**Results for point defects in crystals that contain nitrogen: density of states near the Fermi level, change in volume per atom and distance to the site's neighbours**

This page collects calculated density of states near the Fermi level, change in volume per atom and distance to the site's neighbours for 11 point defects in crystals that contain nitrogen. The calculations used PBEsol as implemented in Quantum ESPRESSO.

| crystal | crystal structure | defect | DOS within 0.4 eV of the Fermi level (states/eV per atom) | change in volume (%) | mean distance to neighbours (Å) |
|---|---|---|---|---|---|
| Zr2HfCN2 | P-3m1 | P-doped, cell of 24 atoms | 0.31 | 3.39 | 2.4373 |
| Ga3AsN2 | P3m1 | S-doped, cell of 24 atoms | 0.16 | 6.21 | 2.3985 |
| TaVN2 | P-6 | 16.7% Sb | 0.26 | 3.30 | 2.3613 |
| Zr4C3N | R-3m | B-doped, cell of 32 atoms | 0.17 | 0.64 | 2.3558 |
| Zr3CN2 | C2/m | O-doped, cell of 24 atoms | 0.29 | 0.02 | 2.3474 |
| Zr4Hf3C2N5 | I4mm | 20% O | 0.30 | −0.03 | 2.2986 |
| ZrN | NiAs type | 25% C | 0.27 | 2.09 | 2.2832 |
| Hf4Nb2CN5 | P-3m1 | 20% O | 0.29 | 0.26 | 2.2783 |
| FeN | I-4m2 | 25% Se, +2.4% biaxial strain in the (001) plane | 0.85 | 13.57 | 2.2420 |
| HfN | zinc blende | O-doped, cell of 32 atoms | 0.34 | −0.02 | 2.1408 |
| Ti4CN | Cmmm | W-doped, cell of 24 atoms | 0.53 | −0.36 | 2.0799 |

There is a general tendency for the distance to the site's neighbours to be smaller in crystals where the density of states near the Fermi level is higher. P-doped Zr2HfCN2 and ZrN with 25% C break the pattern. P-doped Zr2HfCN2 has the higher density of states near the Fermi level, 0.31 states/eV per atom to 0.27 states/eV per atom, but its distance to the site's neighbours is larger, 2.4373 Å to 2.2832 Å. Across the table the density of states near the Fermi level ranges from 0.16 states/eV per atom for S-doped Ga3AsN2 to 0.85 states/eV per atom for FeN with 25% Se.